**Zinc vacancies in crystals that contain oxygen: defect formation energy, outward shift of the neighbours and maximum shift of a host atom**

This table covers 15 zinc vacancies in crystals that contain oxygen. Its columns hold the defect formation energy, outward shift of the neighbours and maximum shift of a host atom, which we obtain from SevenNet-l3i5 calculations in SevenNet.

| crystal | crystal structure | defect | defect formation energy (eV) | mean outward shift of neighbours (Å) | max. shift of a host atom (Å) |
|---|---|---|---|---|---|
| Zn4S3O | P-43m | Zn vacancy, cell of 31 atoms | 3.50 | 0.028 | 0.468 |
| Mg3ZnO4 | Cmmm | Zn vacancy, −1% biaxial strain in the (001) plane, cell of 31 atoms | 4.42 | 0.081 | 0.097 |
| ZnAl2O4 | spinel | Zn vacancy, cell of 27 atoms | 6.07 | 0.088 | 0.091 |
| Mg2ZnO3 | Immm | Zn vacancy, cell of 29 atoms | 4.27 | 0.110 | 0.135 |
| ZnSnO3 | R-3 | Zn vacancy, cell of 39 atoms | 5.13 | 0.124 | 0.170 |
| Mg4Zn3O7 | Cm | Zn vacancy (site 3 of 3), cell of 27 atoms | 4.17 | 0.128 | 0.167 |
| Mg3Zn2O5 | C2/m | Zn vacancy, cell of 29 atoms | 4.10 | 0.128 | 0.159 |
| MgZnSiO4 | I2_12_12_1 | Zn vacancy, cell of 27 atoms | 6.30 | 0.176 | 0.302 |
| Mg2ZnCdO4 | P3m1 | Zn vacancy, cell of 31 atoms | 5.36 | 0.199 | 0.276 |
| Zn5CdO6 | Pmm2 | Zn vacancy (site 2 of 3), cell of 23 atoms | 5.31 | 0.204 | 0.244 |
| MgZn4O5 | R3m | Zn vacancy (site 1 of 4), cell of 29 atoms | 5.22 | 0.263 | 0.288 |
| MgZnO2 | P3m1 | Zn vacancy (site 2 of 2), cell of 31 atoms | 5.54 | 0.273 | 0.527 |
| Mg2Zn3O5 | R3m | Zn vacancy (site 3 of 3), cell of 29 atoms | 5.32 | 0.293 | 0.327 |
| MgZn5O6 | P3m1 | Zn vacancy (site 5 of 5), cell of 35 atoms | 5.19 | 0.380 | 0.396 |
| MgZn3O4 | P3m1 | Zn vacancy (site 4 of 6), cell of 47 atoms | 4.99 | 0.385 | 0.616 |

The maximum shift of a host atom and the outward shift of the neighbours mostly go up together in this table. Compare the Zn vacancy in Zn4S3O and the Zn vacancy in Zn5CdO6. The maximum shift of a host atom of the Zn vacancy in Zn4S3O is larger, 0.468 Å against 0.244 Å, but its outward shift of the neighbours is smaller: 0.028 Å against 0.204 Å. On average, the outward shift of the neighbours is 0.220 Å for the 11 crystals that contain magnesium and 0.111 Å for the others. The outward shift of the neighbours is largest for the Zn vacancy in MgZn3O4 and smallest for the Zn vacancy in Zn4S3O: 0.385 Å against 0.028 Å.

The defects are neutral, and their energies refer to atoms exchanged with the pure elements.